Calculations with r2SCAN, run in VASP, supplied the mean nearest-neighbour distance, formation energy and density of states near the Fermi level of the 15 crystals that contain vanadium collected in the table below.

```
crystal      structure  mean nearest-neighbour distance (Å)  formation energy (eV/atom)  DOS within 0.2 eV of the Fermi level (states/eV per atom)
V3Ag        Cu3Au type                               2.7250                       0.383                                                        1.6
V6SiAs            Pm-3                               2.3853                      -0.523                                                        1.0
VSi          rock salt                               2.4359                       0.024                                                        0.9
Ti2V2Si3Ge          Pm                               2.4588                      -0.526                                                        0.6
NbV3Si4           Pmmm                               2.5189                      -0.302                                                        0.6
HfV2NiSi4           Pm                               2.3971                      -0.401                                                        0.6
TaNb3VN5           R3m                               2.1562                      -1.112                                                        0.5
TaVCN           P4/mmm                               2.1389                      -0.862                                                        0.5
NbVSi             P3m1                               2.4495                       0.032                                                        0.5
Ti2VN3          I4/mmm                               2.0612                      -1.718                                                        0.5
Nb4VC2N3         P-6m2                               2.2066                      -0.828                                                        0.5
HfV4N5            I4/m                               1.9884                      -1.379                                                        0.5
Ti2NbVN4          C2/m                               2.0710                      -1.581                                                        0.4
Hf3VC2N2           R3m                               2.1968                      -1.403                                                        0.3
V2O5            I4/mmm                               1.7782                      -2.283                                                        0.2
```

As a rule, crystals with a larger mean nearest-neighbour distance here also have a higher formation energy, though the pattern is not without exceptions. The comparison between Ti2V2Si3Ge and VSi breaks the pattern. The mean nearest-neighbour distance is 2.4588 Å for Ti2V2Si3Ge and 2.4359 Å for VSi, but the formation energy of Ti2V2Si3Ge, -0.526 eV/atom, is lower than the 0.024 eV/atom found for VSi. Also at odds with the trend are NbV3Si4 and NbVSi. The mean nearest-neighbour distance of NbV3Si4 is larger (2.5189 Å against 2.4495 Å for NbVSi), and yet NbVSi shows a formation energy of 0.032 eV/atom while that of NbV3Si4 is -0.302 eV/atom, so it is NbV3Si4 whose formation energy is lower. The highest formation energy in the table belongs to V3Ag, at 0.383 eV/atom, while V2O5 sits at the other end with -2.283 eV/atom.